**Calculation of volume per atom and formation energy for crystals that contain potassium**

Listed below are the volume per atom and formation energy of 10 crystals that contain potassium. All values were calculated at the PBE+U level, with VASP used throughout.

| crystal | volume per atom (Å³) | formation energy (eV/atom) |
|---|---|---|
| K6Mn2O5 (P4_2/mnm) | 22.07 | −1.526 |
| K2NiTe2O6 (R-3m) | 17.06 | −1.638 |
| K2Cr2In2O7 (P-3m1) | 24.84 | −1.719 |
| KMnAsO4 (Pna2_1) | 17.23 | −2.040 |
| K3Nb3Ni2O12 (P31m) | 16.20 | −2.213 |
| K2BaV4O12 (I-4) | 18.67 | −2.545 |
| K2InFeF6 (Fm-3m) | 18.45 | −2.678 |
| K2MnCdF6 (P4/mmm) | 16.71 | −2.861 |
| K2LiFeF6 (Fm-3m) | 13.50 | −3.000 |
| KHfNiF7 (Cmcm) | 14.50 | −3.438 |

Among the crystals listed, the formation energy is highest for K6Mn2O5, at −1.526 eV/atom, and lowest for KHfNiF7, at −3.438 eV/atom. A tendency is observed for the formation energy to be higher where the volume per atom is larger.

Not every pair fits. For K2BaV4O12 the volume per atom is 18.67 Å³ and the formation energy is −2.545 eV/atom. For K2NiTe2O6 they are 17.06 Å³ and −1.638 eV/atom. The formation energy of K2BaV4O12 is lower, although its volume per atom is larger. The 6 crystals that contain oxygen have a mean formation energy of −1.947 eV/atom, while the mean for the others is −2.994 eV/atom.

Calculations of this kind do not establish that every crystal listed can be made. Some of them exist only on paper.